Below are the band gap, volume per atom and density of 10 crystals of space group R3m, obtained from r2SCAN+D3(BJ) calculations in GPAW.

| crystal | band gap (eV) | volume per atom (Å³) | density (g/cm³) |
|---|---|---|---|
| SnSeS | 0.4 | 23.8 | 5.344 |
| Ga2AsP | 1.5 | 21.4 | 4.758 |
| PdPtTeS | 0.0 | 19.7 | 9.715 |
| Cd2TeSe | 0.7 | 31.3 | 5.727 |
| TiWS4 | 0.0 | 18.3 | 5.436 |
| HgSnSe2 | 0.4 | 30.1 | 6.591 |
| AsP | 0.0 | 18.8 | 4.685 |
| SiPbAs2 | 0.2 | 28.9 | 5.531 |
| ZnCdSe2 | 1.2 | 25.2 | 5.541 |
| MgCdTe2 | 1.9 | 33.7 | 4.823 |

Ordered by band gap, the crystals fall roughly into the same order of volume per atom. Compared with HgSnSe2, Ga2AsP has a larger band gap (1.5 eV against 0.4 eV) but a smaller volume per atom (21.4 Å³ against 30.1 Å³), contrary to the trend. The volume per atom ranges from 18.3 Å³ for TiWS4 to 33.7 Å³ for MgCdTe2. Splitting the table into the 3 crystals that contain cadmium and the rest gives a mean volume per atom of 30.1 Å³ for the first group and 23.0 Å³ for the second.